Crystals of space group Cm that contain sulfur: transverse speed of sound, density, Young's modulus and longitudinal speed of sound

This table covers 11 crystals of space group Cm that contain sulfur. Their transverse speed of sound, density, Young's modulus and longitudinal speed of sound were calculated with SevenNet-l3i5 using SevenNet 0.13.0.

| crystal | transverse speed of sound (km/s) | density (g/cm³) | Young's modulus (GPa) | longitudinal speed of sound (km/s) |
|---|---|---|---|---|
| Ge5Te3SeS | 1.5 | 5.4 | 32.34 | 2.83 |
| Cd3HgTe2S2 | 1.5 | 5.7 | 32.75 | 3.12 |
| Sn4Se5S3 | 1.7 | 4.9 | 38.74 | 3.18 |
| Cd2Hg2SeS3 | 1.5 | 6.0 | 39.26 | 3.39 |
| Cd3HgTeS3 | 1.6 | 5.5 | 36.77 | 3.44 |
| Cu2HgSiTeSeS2 | 1.8 | 5.7 | 49.44 | 3.74 |
| Ta2Nb4S15 | 2.1 | 4.1 | 48.25 | 3.87 |
| CuAgGeS3 | 2.0 | 4.5 | 50.47 | 4.37 |
| Na4SiGeS4O2 | 2.4 | 2.3 | 35.31 | 4.53 |
| Ca2Ir2SO5 | 2.6 | 7.6 | 138.78 | 5.07 |
| Na4SiGeSO5 | 2.8 | 2.7 | 55.88 | 5.30 |

The transverse speed of sound and the longitudinal speed of sound mostly rise together in this table. Against the trend, Sn4Se5S3 combines a higher transverse speed of sound than Cd2Hg2SeS3 (1.7 km/s versus 1.5 km/s) with a lower longitudinal speed of sound (3.18 km/s versus 3.39 km/s). A mean transverse speed of sound of 2.6 km/s holds for the 3 crystals that contain oxygen. For the remaining crystals it is 1.7 km/s.